# Calculated values: Young's modulus, volume per atom and formation energy of crystals that contain carbon

The following table gives calculated Young's modulus, volume per atom and formation energy for 17 crystals that contain carbon. The calculations used PBEsol as implemented in the unnamed code.

```
crystal	Young's modulus (GPa)	volume per atom (Å³)	formation energy (eV/atom)
ZrHfAsC (P3m1)	132	15.788	-0.87
Ti4InGeC2 (P-6m2)	268	13.840	-0.84
Zr5Al2C3 (R-3m)	253	16.176	-0.77
Nb4Si2CN (P-3m1)	270	13.536	-0.75
NbVCN (Pmm2)	452	9.845	-0.73
Ta6C5 (C2/m)	462	11.795	-0.72
NbV5C3 (P31m)	217	11.156	-0.50
KTi2PC (P4mm)	42	21.474	-0.44
ZrAlWC (P6_3mc)	286	14.685	-0.43
TiWC (I-4m2)	281	12.631	-0.42
ZrWC (P3m1)	185	14.111	-0.39
Nb2PbC (P6_3/mmc)	206	16.146	-0.37
NbVC (I-4m2)	192	12.631	-0.36
VMoC2 (R-3m)	506	9.453	-0.24
NbAlPC (P3m1)	130	15.840	-0.09
TaMoC2 (P-6)	343	11.300	-0.02
GeC (zinc blende)	357	11.892	0.36
```

Crystals with a larger volume per atom generally have a lower Young's modulus. One departure from the trend concerns ZrAlWC and NbV5C3. The volume per atom is 14.685 Å³ for ZrAlWC and 11.156 Å³ for NbV5C3, while the Young's modulus is 286 GPa and 217 GPa respectively, so the Young's modulus of ZrAlWC is higher. These calculations do not show whether every crystal listed can actually be made. Some are known only on paper.